On the band gaps of crystals of four elements

For 11 crystals of four elements, the band gaps were calculated with LDA using CP2K, and the results are given in the following table. These calculations were based on structures that had earlier been relaxed with r2SCAN. Unlike the other columns, the mean atomic mass was taken from the formula rather than calculated.

| crystal | structure | band gap (eV) | mean atomic mass (u) |
|---|---|---|---|
| YAl4Ga3N8 | Cm | 2.3 | 32.4 |
| ScAl2InN4 | P3m1 | 1.8 | 33.7 |
| In2CdGeO6 | P-6m2 | 0.0 | 51.1 |
| La3Al4BiO12 | Im-3m | 3.6 | 46.3 |
| GaInAsN | R3m | 0.0 | 68.4 |
| NaLaTi2O6 | Fm-3m | 1.6 | 35.4 |
| Ca3Ag3AsP2 | P-62c | 0.0 | 64.5 |
| Cs4GeSnI12 | R-3m | 0.0 | 124.8 |
| Mg3Zn3Al4N8 | C2 | 1.9 | 27.2 |
| GaBiTeS2 | Imm2 | 0.8 | 94.1 |
| Sc6GaInN8 | C2 | 0.8 | 35.4 |

The mean atomic mass and the band gap generally moved in opposite directions: a higher mean atomic mass mostly went with a smaller band gap. Compared with ScAl2InN4, La3Al4BiO12 had a higher mean atomic mass, 46.3 u against 33.7 u, and yet a larger band gap, 3.6 eV against 1.8 eV, contrary to the tendency. The tendency was likewise broken by GaBiTeS2 relative to In2CdGeO6. With 94.1 u, the mean atomic mass of GaBiTeS2 was higher than the 51.1 u of In2CdGeO6, whereas the band gap of GaBiTeS2 was larger, at 0.8 eV compared with 0.0 eV. For the 4 crystals in the table that contain aluminium, the band gap averaged 2.4 eV. The remaining crystals averaged 0.5 eV.